# Effective electron mass, density, formation energy and volume per atom of crystals of four elements

Calculations with PBE+D3(BJ) in VASP provide the effective electron mass, density, formation energy and volume per atom of the 7 crystals of four elements shown in the table below.

```
crystal            electron mass (mₑ)  density (g/cm³)  formation energy (eV/atom)  volume per atom (Å³)
LuScI2O2 (P4mm)                 2.646             6.57                      -2.831                21.319
ScSb3Te5Se (Cm)                 0.237             6.42                      -0.376                29.171
Ga2In2Se3S (P3m1)               0.101             5.08                      -0.511                26.096
MgZnSn2O4 (I4mm)                0.530             4.79                      -1.478                16.955
LiSbBr2F2 (P4mm)                0.295             4.63                      -1.723                19.531
ZnBe10CdO12 (P1)                0.599             4.02                      -2.402                 7.921
Mg2ZnSi3N6 (Cm)                 0.270             3.66                      -0.835                10.664
```

Of the crystals listed, ScSb3Te5Se has the highest formation energy, at -0.376 eV/atom, and LuScI2O2 the lowest formation energy, at -2.831 eV/atom. Crystals with a larger effective electron mass tend, on the whole, to have a lower formation energy. ScSb3Te5Se departs from this tendency. Its effective electron mass is larger than that of Ga2In2Se3S (0.237 mₑ against 0.101 mₑ), yet its formation energy is higher (-0.376 eV/atom against -0.511 eV/atom).